Below are density and volume per atom of 9 crystals of space group C2/m. None of the values is measured. They were computed in VASP 6.6.1 with LDA. The formula determines the mean atomic mass. No calculation was involved.

| crystal | density (g/cm³) | volume per atom (Å³) | mean atomic mass (u) |
|---|---|---|---|
| TaSb2 | 10.80 | 21.76 | 141 |
| Te | 6.91 | 30.65 | 128 |
| In2Se3 | 6.35 | 24.40 | 93 |
| Ga2O3 | 6.05 | 10.29 | 37 |
| CrBr2 | 5.04 | 23.25 | 71 |
| Si3Sn | 3.71 | 22.73 | 51 |
| Li3Ti2O4 | 3.58 | 9.30 | 20 |
| Mg2C3 | 2.71 | 10.39 | 17 |
| Si | 2.28 | 20.44 | 28 |

Te has the largest volume per atom in the table: 30.65 Å³. Li3Ti2O4 has the smallest: 9.30 Å³. The trend is positive. A higher mean atomic mass usually comes with a larger volume per atom. The trend fails for TaSb2 and In2Se3. By mean atomic mass, TaSb2 is ahead: 141 u against 93 u. By volume per atom, the result is smaller for TaSb2: 21.76 Å³ against 24.40 Å³.